## On the electron affinity, minimum direct gap and surface energy of films that contain selenium

Set out below are the electron affinity, minimum direct gap and surface energy of 13 films that contain selenium. Every value was calculated with Quantum ESPRESSO 7.5, using LDA.

\begin{tabular}{lrrrrr}
\hline
crystal & crystal structure & film & electron affinity (eV) & minimum direct gap (eV) & surface energy (J/m²) \\
\hline
Mg4Se3S(11-20) & R3m & 10.3 Å & 3.6 & 2.7 & 0.601 \\
MgSnSeS(11-20) & R3m & 3.9 Å & 3.2 & 2.4 & 0.336 \\
Zn3SeS2(010) & Cc & 5.7 Å & 4.0 & 2.3 & 0.622 \\
Cd2SeS(100) & Pmn2\_1 & 4.2 Å & 4.0 & 2.1 & 0.396 \\
NaAlSeS(11-20) & R3m & 12.6 Å & 3.2 & 1.9 & 0.602 \\
CdSe(10-10) & wurtzite & 3.7 Å & 4.1 & 1.6 & 0.349 \\
Cd3Te2Se(11-20) & P3m1 & 6.7 Å & 4.1 & 1.4 & 0.371 \\
YAgSe2(11-20) & P3m1 & 6.2 Å & 4.0 & 1.3 & 0.703 \\
BiSeI(010) & Pnma & 6.3 Å & 4.5 & 1.3 & 0.512 \\
ZnHgTeSe(11-20) & R3m & 6.4 Å & 4.3 & 1.1 & 0.268 \\
Ag2Se(100) & Cmcm & 9.0 Å & 4.9 & 0.7 & 0.323 \\
TaSeN(010) & P2\_1/c & 5.7 Å & 5.8 & 0.4 & 1.118 \\
Pt3Se4S2(010) & Cm & 3.7 Å & 4.7 & 0.4 & 0.833 \\
\hline
\end{tabular}

In most cases, the crystal with the larger electron affinity of a given pair is the one with the smaller minimum direct gap. Compare CdSe(10-10) with YAgSe2(11-20). With 4.1 eV against 4.0 eV, CdSe(10-10) has a larger electron affinity, yet its minimum direct gap of 1.6 eV is larger than the 1.3 eV of YAgSe2(11-20). Likewise, Zn3SeS2(010) has a larger electron affinity than NaAlSeS(11-20) (4.0 eV and 3.2 eV respectively), but the minimum direct gap of Zn3SeS2(010), at 2.3 eV, is larger than that of NaAlSeS(11-20), at 1.9 eV. Averaged over the 6 crystals that contain sulfur, the minimum direct gap is 2.0 eV, compared with 1.1 eV for the others.